For 15 crystals of space group C2, the band gaps were calculated with LDA using GPAW 26.7.0, and the table gives the results. The crystal structures were relaxed beforehand with r2SCAN. The mean atomic mass is not a calculated result but follows from the formula.

```
crystal      mean atomic mass (u)  band gap (eV)
Si5SnC6                      27.6          1.376
Si3Ge2SnN8                   32.9          2.358
Li2TaNbO6                    38.4          3.693
LuYSi2O7                     39.3          4.596
Na2TaNbO6                    41.6          3.842
Sc2In2N3F3                   41.9          1.661
K2TaNbO6                     44.8          3.730
Mg10InTl                     46.9          0.000
Sc2In2As3F3                  60.1          0.198
Cd4P6ICl                     66.5          1.030
NiCu4Sn                      71.9          0.000
HfNbN2                       74.9          0.000
ZnCdHgS3                     79.1          0.686
AlInCdTe2S2                  81.9          0.971
Ta3NbP4                      95.0          0.000
```

In the series Li2TaNbO6 3.693 eV, Na2TaNbO6 3.842 eV, K2TaNbO6 3.730 eV, one element moves down a group, but the band gap does not change in one direction. Crystals with a larger band gap mostly have a lower mean atomic mass. The tendency fails for AlInCdTe2S2 and Mg10InTl. Although AlInCdTe2S2 has the larger band gap, 0.971 eV against 0.000 eV, its mean atomic mass of 81.9 u is higher than the 46.9 u of Mg10InTl. The 4 crystals that contain oxygen have a mean band gap of 3.965 eV, the others one of 0.753 eV.